**Calculated defect formation energy, maximum shift of a host atom and outward shift of the neighbours of point defects in crystals that contain phosphorus**

This table contains 11 point defects in crystals that contain phosphorus. For each, the defect formation energy, maximum shift of a host atom and outward shift of the neighbours were calculated with SevenNet-l3i5 in SevenNet 0.13.0.

| crystal | crystal structure | defect | defect formation energy (eV) | max. shift of a host atom (Å) | mean outward shift of neighbours (Å) |
|---|---|---|---|---|---|
| GaBP2 | R3m | P-on-Ga antisite, cell of 28 atoms | −0.196 | 0.1 | −0.02 |
| Ga6AsP5 | Pmm2 | As-on-P antisite (site 3 of 3), cell of 24 atoms | 0.137 | 0.1 | 0.07 |
| Al5GaP6 | P31m | Ga-on-Al antisite (site 1 of 2), cell of 36 atoms | 0.434 | 0.0 | 0.01 |
| AlP | wurtzite | P-on-Al antisite, cell of 48 atoms | 0.487 | 0.0 | −0.03 |
| Li2Fe2AsP | Cmm2 | Fe-on-Li antisite (next to 1 As, 4 Fe and 4 P), +1% biaxial strain in the (110) plane, cell of 24 atoms | 0.948 | 0.2 | −0.02 |
| Al2PN | R3m | P-on-Al antisite (4-fold site), cell of 28 atoms | 1.600 | 0.3 | −0.27 |
| Al5As3P2 | Cm | Al vacancy (site 2 of 5), cell of 29 atoms | 2.732 | 0.3 | −0.24 |
| AlInAsP | Pm | Al vacancy (site 2 of 3), cell of 23 atoms | 2.853 | 0.3 | −0.24 |
| ScP | rock salt | P vacancy, cell of 31 atoms | 3.014 | 0.1 | 0.12 |
| BaSnP2O8 | C2/m | O vacancy (site 2 of 3), cell of 35 atoms | 4.184 | 0.3 | −0.30 |
| BPO4 | I-4 | P vacancy, cell of 29 atoms | 15.187 | 0.2 | −0.04 |

Ordering the crystals by maximum shift of a host atom shows that the outward shift of the neighbours is generally smaller where the maximum shift of a host atom is larger. The tendency does not hold for the As-on-P antisite in Ga6AsP5 compared with the P-on-Al antisite in AlP. Although the maximum shift of a host atom of the As-on-P antisite in Ga6AsP5 is larger, at 0.1 Å against 0.0 Å, its outward shift of the neighbours of 0.07 Å is larger than the −0.03 Å of the P-on-Al antisite in AlP. Splitting the table gives 3 crystals that contain gallium, with a mean outward shift of the neighbours of 0.02 Å. The other crystals average −0.13 Å. The defects are neutral, and their energies are for atoms exchanged with the pure elements.